Each row holds one of 9 crystals of three elements. The columns give minimum direct gap and density. The values come from calculations with PBE in ABINIT.

\begin{tabular}{lrrr}
\hline
crystal & structure & minimum direct gap (eV) & density (g/cm³) \\
\hline
HgHF & half-Heusler & 1.37 & 8.76 \\
Ga2InN3 & Imm2 & 0.60 & 6.26 \\
GaAlSb2 & P-4m2 & 0.35 & 4.70 \\
Si3SnC4 & P3m1 & 2.59 & 4.38 \\
NaNbS2 & P6\_3/mmc & 1.34 & 4.11 \\
KZnF3 & cubic perovskite & 5.27 & 3.83 \\
Sr2ClF3 & R3m & 5.85 & 3.58 \\
ZrSi2O6 & C2 & 5.41 & 2.75 \\
Al4AsP3 & Cm & 1.73 & 2.66 \\
\hline
\end{tabular}

The density is highest for HgHF (8.76 g/cm³). It is lowest for Al4AsP3 (2.66 g/cm³). Where the density is higher, the minimum direct gap is usually smaller. One exception is HgHF. Its density of 8.76 g/cm³ exceeds the 4.70 g/cm³ of GaAlSb2. Its minimum direct gap, 1.37 eV, is nevertheless larger than the 0.35 eV of GaAlSb2.